For 18 crystals that contain nitrogen, the table gives the band gap and minimum optical phonon frequency as rVV10 calculations in the unnamed code yield them.

| crystal | structure | band gap (eV) | min. optical phonon at Γ (cm⁻¹) |
|---|---|---|---|
| BN | Fmm2 | 3.44 | 751.68 |
| AlGa2B2N5 | Imm2 | 2.99 | 151.85 |
| GaB2N3 | Fmm2 | 2.89 | 116.12 |
| CuH12C4N20F2 | P4nc | 0.94 | 46.30 |
| H3C8NOF2 | P2_1/c | 0.93 | 42.98 |
| B2PN | C2/m | 0.71 | 39.18 |
| H3C8N2O2 | P2_1 | 1.29 | 26.79 |
| Sn4NClF4 | Cm | 1.73 | 22.01 |
| CuH12C4I2N20 | P4nc | 0.38 | −25.65 |
| ScBN2 | P-3m1 | 0.00 | −88.32 |
| ScBN2 | Pmma | 0.49 | −103.63 |
| BSbN2 | Pmma | 0.00 | −114.68 |
| InB2N3 | Amm2 | 0.00 | −151.87 |
| InBN2 | Pmma | 0.16 | −162.86 |
| In2PN | P-6m2 | 0.00 | −185.56 |
| VBN2 | P-6m2 | 0.00 | −286.00 |
| Al2B2AsN3 | P-6m2 | 0.00 | −447.80 |
| B3SbN2 | P6_3/mmc | 0.00 | −461.23 |

Of all entries, BN shows the highest minimum optical phonon frequency (751.68 cm⁻¹), while B3SbN2 shows the lowest (−461.23 cm⁻¹). The table shows a tendency for the minimum optical phonon frequency to increase along with the band gap. Compare InBN2 with ScBN2 (P-3m1): the band gap of InBN2, 0.16 eV, exceeds that of ScBN2 (P-3m1), 0.00 eV, yet the minimum optical phonon frequency of InBN2, −162.86 cm⁻¹, is lower than the −88.32 cm⁻¹ of ScBN2 (P-3m1). In the phonon table, a negative frequency stands for an imaginary mode, and such a mode shows that the structure is not stable in this form.